The table below lists density and mean nearest-neighbour distance for 9 crystals that contain cobalt. All values were calculated with HISS in the unnamed plane-wave code.

```
crystal        structure  density (g/cm³)  mean nearest-neighbour distance (Å)
CoSnPb              Ima2             11.4                                2.698
Co2Cu2AgAuSn2       Pmmm             11.1                                2.623
CoCuAgSn            Pmmm              9.8                                2.621
FeCoRuGe           F-43m              9.6                                2.534
GaCo           CsCl type              9.5                                2.441
CoAuSn4           P4/mmm              9.4                                2.705
Co2C                Pnnm              8.5                                1.849
BaSrCo4O6           C2/m              5.6                                1.993
CoSi2           fluorite              5.2                                2.280
```

The density of CoSnPb is the highest in the set (11.4 g/cm³). The density of CoSi2 is the lowest (5.2 g/cm³). Sorting by density roughly sorts by mean nearest-neighbour distance too. A higher density mostly means a larger mean nearest-neighbour distance. CoCuAgSn and CoAuSn4 do not fit. With 9.8 g/cm³ against 9.4 g/cm³, CoCuAgSn has the higher density. Its mean nearest-neighbour distance, 2.621 Å, is nonetheless smaller than that of CoAuSn4, 2.705 Å. Compare also Co2C with CoSi2. The density is higher for Co2C (8.5 g/cm³) than for CoSi2 (5.2 g/cm³). The mean nearest-neighbour distance does not follow. It is smaller for Co2C (1.849 Å) than for CoSi2 (2.280 Å). Grouped by whether they contain tin: mean density is 10.4 g/cm³ for the 4 that do and 7.7 g/cm³ for those that do not.